**Bulk modulus, mean nearest-neighbour distance and density of crystals that contain carbon**

For 13 crystals that contain carbon, the bulk modulus, mean nearest-neighbour distance and density were calculated with PET-OMat-S, using UPET, and are listed in the table.

| crystal | structure | bulk modulus (GPa) | mean nearest-neighbour distance (Å) | density (g/cm³) |
|---|---|---|---|---|
| Mg3InC | Pm-3m | 61.66 | 2.4360 | 3.6 |
| Gd3SbC | Pm-3m | 74.94 | 2.6725 | 8.4 |
| Si4SnC | P2/c | 93.83 | 2.0614 | 3.7 |
| Si7C | P-4m2 | 101.01 | 2.2256 | 2.5 |
| Si2GeSnC2 | Cm | 118.13 | 2.0308 | 4.9 |
| Ti4AlInC2 | P-6m2 | 130.15 | 2.3299 | 5.1 |
| SiC | C2/m | 184.52 | 1.7777 | 3.0 |
| Ta4Nb4P3C5 | Cm | 207.99 | 2.3112 | 9.6 |
| Zr8C3N5 | C2/m | 231.61 | 2.3083 | 6.9 |
| HfNbC2 | C2/c | 256.99 | 2.2754 | 10.3 |
| ZrTa3C4 | Pmmm | 286.69 | 2.2489 | 12.2 |
| Ta2WC3 | I4/mmm | 325.11 | 2.2006 | 14.7 |
| NbW4C5 | I4/mmm | 349.10 | 2.1728 | 13.8 |

Crystals with a higher bulk modulus tend to have a higher density as well. The trend does not hold for SiC and Gd3SbC. Although SiC has a higher bulk modulus (184.52 GPa versus 74.94 GPa), its density is lower, at 3.0 g/cm³ compared with 8.4 g/cm³. Of all entries, Mg3InC shows the lowest bulk modulus, 61.66 GPa, while NbW4C5 shows the highest, 349.10 GPa. Taking only the 3 crystals that contain tantalum, the bulk modulus averages 273.26 GPa. The remaining crystals average 160.19 GPa.

Whether every crystal here can be made is beyond what these calculations show. Some of them exist only on paper.